Using PBEsol calculations run in the unnamed plane-wave code, the density and formation energy were determined for 17 crystals of four elements. The results are shown below. The column for the mean atomic mass requires no calculation, as its values are determined by the chemical formula alone.

```
crystal      structure  mean atomic mass (u)  density (g/cm³)  formation energy (eV/atom)
Al3In2As2P3        R3m                  55.3              3.9                     -0.3650
Mg3Zn2GeO6        P3m1                  31.0              4.1                     -1.9064
AlIn2SbP2         P3m1                  73.4              4.6                     -0.1950
Mg2Zn2CdTe5       Imm2                  93.0              4.9                     -0.5527
TiNb2MoO8           Cm                  38.1              5.0                     -2.4883
MgZn2Hg2Te5      I-4m2                 119.4              6.3                     -0.3646
KSrHf2O6        P4/mmm                  58.0              6.9                     -2.9634
La2TiGaO6       P4/mmm                  49.1              6.9                     -2.9862
LiTaTlP3          Ama2                  80.9              7.1                     -0.1437
Ba2SrPb3O9          Pm                  75.2              8.0                     -1.7270
Al3NiCuPt         Amm2                  66.4              8.3                     -0.5034
MgMoPb2O6         I4/m                  63.1              8.4                     -1.8633
HfTiPb2N4       Pmc2_1                  87.1              8.7                     -0.6837
Al3CuPtRh         P4mm                  73.7              9.1                     -0.7525
CuAuPd2Sn         P3m1                 118.4             11.2                     -0.1285
TaW2Mo2C5         P3m1                  80.1             12.8                     -0.2435
Mn3FeNi7Pt5         P2                 100.4             13.5                     -0.1932
```

The two ends of the range in formation energy are marked by CuAuPd2Sn, with -0.1285 eV/atom, and by La2TiGaO6, with -2.9862 eV/atom. The mean atomic mass and the formation energy broadly rise together. Where the mean atomic mass is higher, the formation energy is usually higher too.

A counterexample is provided by Mg2Zn2CdTe5, whose mean atomic mass of 93.0 u is higher than the 73.4 u of AlIn2SbP2, while its formation energy of -0.5527 eV/atom is lower than that of AlIn2SbP2, which is -0.1950 eV/atom. Taking the 6 crystals that contain oxygen as one group, their mean formation energy comes to -2.3224 eV/atom, against -0.3751 eV/atom for all other crystals in the table.